## Calculated mean nearest-neighbour distance, work function, band gap and surface energy of films with (11-20) faces

This exercise uses 9 films with (11-20) faces. Their mean nearest-neighbour distance, work function, band gap and surface energy come from calculations with r2SCAN in the unnamed code.

```json
[
  {"crystal": "Ce2AsN(11-20)", "crystal structure": "R-3m", "film": "5.6 Å", "mean nearest-neighbour distance (Å)": 2.54, "work function (eV)": 2.925, "band gap (eV)": 0.00, "surface energy (J/m²)": 1.305},
  {"crystal": "Al3Cu2(11-20)", "crystal structure": "P-3m1", "film": "4.1 Å", "mean nearest-neighbour distance (Å)": 2.48, "work function (eV)": 4.514, "band gap (eV)": 0.00, "surface energy (J/m²)": 1.132},
  {"crystal": "WN(11-20)", "crystal structure": "WC type", "film": "5.7 Å", "mean nearest-neighbour distance (Å)": 2.10, "work function (eV)": 4.533, "band gap (eV)": 0.00, "surface energy (J/m²)": 1.808},
  {"crystal": "GaInN2(11-20)", "crystal structure": "R-3m", "film": "6.3 Å", "mean nearest-neighbour distance (Å)": 2.00, "work function (eV)": 4.760, "band gap (eV)": 0.00, "surface energy (J/m²)": 1.516},
  {"crystal": "MoN(11-20)", "crystal structure": "P6_3/mmc", "film": "7.1 Å", "mean nearest-neighbour distance (Å)": 2.10, "work function (eV)": 4.226, "band gap (eV)": 0.00, "surface energy (J/m²)": 2.580},
  {"crystal": "VMoN2(11-20)", "crystal structure": "P6_3/mmc", "film": "4.2 Å", "mean nearest-neighbour distance (Å)": 1.98, "work function (eV)": 3.959, "band gap (eV)": 0.00, "surface energy (J/m²)": 2.831},
  {"crystal": "ScTe(11-20)", "crystal structure": "NiAs type", "film": "14.1 Å", "mean nearest-neighbour distance (Å)": 2.89, "work function (eV)": 3.358, "band gap (eV)": 0.00, "surface energy (J/m²)": 0.756},
  {"crystal": "BaPdAs(11-20)", "crystal structure": "P-6m2", "film": "8.6 Å", "mean nearest-neighbour distance (Å)": 2.73, "work function (eV)": 3.229, "band gap (eV)": 0.00, "surface energy (J/m²)": 0.850},
  {"crystal": "ThAl2(11-20)", "crystal structure": "P6/mmm", "film": "11.0 Å", "mean nearest-neighbour distance (Å)": 2.80, "work function (eV)": 4.095, "band gap (eV)": 0.00, "surface energy (J/m²)": 1.535}
]
```

Crystals with a higher surface energy mostly have a smaller mean nearest-neighbour distance. ThAl2(11-20) has a higher surface energy than Al3Cu2(11-20) (1.535 J/m² against 1.132 J/m²). Yet its mean nearest-neighbour distance is larger: 2.80 Å against 2.48 Å. A similar surface energy does not mean a similar mean nearest-neighbour distance. GaInN2(11-20) and ThAl2(11-20) show this. Their surface energy values are 1.516 J/m² and 1.535 J/m². Their mean nearest-neighbour distance values are 2.00 Å and 2.80 Å. ScTe(11-20) has the largest mean nearest-neighbour distance in the table, 2.89 Å. The smallest mean nearest-neighbour distance belongs to VMoN2(11-20), with 1.98 Å.